# Results for crystals that contain cobalt: net spin moment per atom, degree of spin polarisation near the Fermi level and density of states near the Fermi level

The net spin moment per atom, degree of spin polarisation near the Fermi level and density of states near the Fermi level of 18 crystals that contain cobalt were computed at the r2SCAN level with VASP 6.6.1. The table below gives the results.

| crystal | net moment per atom (μB) | degree of spin polarisation (%) | DOS within 0.2 eV of the Fermi level (states/eV per atom) |
|---|---|---|---|
| Al2CoRh (P4/mmm) | 0.089 | 48 | 0.252 |
| Al4Co2Pt (Cm) | 0.253 | 21 | 0.299 |
| Rb2ZnCoCl6 (P-3m1) | 0.300 | 100 | 0.542 |
| CoBiO3 (R3m) | 0.458 | 63 | 0.621 |
| CoGe (CsCl type) | 0.461 | 31 | 0.257 |
| In2Co3Bi2 (C2/m) | 0.518 | 1 | 0.444 |
| Co2NiCu3 (P-3m1) | 0.661 | 47 | 0.631 |
| AlCoNi (half-Heusler) | 0.674 | 72 | 1.396 |
| MnCoSn4 (I422) | 0.702 | 19 | 0.549 |
| CoNi2Pd (F-43m) | 0.917 | 73 | 0.826 |
| Co2Ni2Pd (R-3m) | 1.123 | 74 | 1.094 |
| Co4PtGe (P-6m2) | 1.175 | 66 | 0.985 |
| Co2Ag (CdI2 type) | 1.217 | 56 | 0.576 |
| Co5Ni4 (I4/mmm) | 1.308 | 71 | 0.927 |
| Co3Cu (P-6m2) | 1.337 | 69 | 0.850 |
| MnCoAuGe (F-43m) | 1.551 | 42 | 0.362 |
| MnCoPdPt (Pmm2) | 1.696 | 56 | 0.677 |
| Fe4Co3Ni (Cmmm) | 2.287 | 66 | 0.762 |

Where the density of states near the Fermi level was higher, the degree of spin polarisation near the Fermi level was usually higher too. An exception appeared between Co4PtGe and Rb2ZnCoCl6. The density of states near the Fermi level was 0.985 states/eV per atom for Co4PtGe and 0.542 states/eV per atom for Rb2ZnCoCl6, but the degree of spin polarisation near the Fermi level was 66 % and 100 %, so the degree of spin polarisation near the Fermi level of Co4PtGe was lower. With an almost equal density of states near the Fermi level, at 0.542 states/eV per atom and 0.549 states/eV per atom, Rb2ZnCoCl6 and MnCoSn4 still differed in the degree of spin polarisation near the Fermi level, at 100 % and 19 %.

Not all of these crystals are necessarily obtainable in practice, and some are purely hypothetical. Calculations of this kind did not settle that question.